# Band gaps across crystals of space group I-4m2 that contain arsenic

For 7 crystals of space group I-4m2 that contain arsenic, we calculated the band gaps with LDA in ABINIT, and the results are gathered in the table below. Before these calculations, the structures were relaxed with a different method, PBEsol. We should keep in mind that the mean atomic mass comes from the formula alone, not from the calculations.

| crystal | mean atomic mass (u) | band gap (eV) |
|---|---|---|
| Ga2InSbAs2 | 87.64 | 0.000 |
| GaSb2AsP2 | 75.02 | 0.000 |
| AlGa2SbAs2 | 73.01 | 0.147 |
| GaIn2AsP2 | 72.71 | 0.245 |
| Ga2BSbAs2 | 70.31 | 0.000 |
| Al2GaAs3 | 58.08 | 1.100 |
| Al2GaAsP2 | 43.43 | 1.415 |

Crystals with a higher mean atomic mass mostly have a smaller band gap, although this is a tendency rather than a strict rule. An exception appears with AlGa2SbAs2 and Ga2BSbAs2. The band gap of AlGa2SbAs2 is larger (0.147 eV, against 0.000 eV for Ga2BSbAs2), even though AlGa2SbAs2 has the higher mean atomic mass (73.01 u, against 70.31 u). If we separate out the 4 crystals that contain antimony, their band gap averages 0.037 eV. For the rest, the average is 0.920 eV.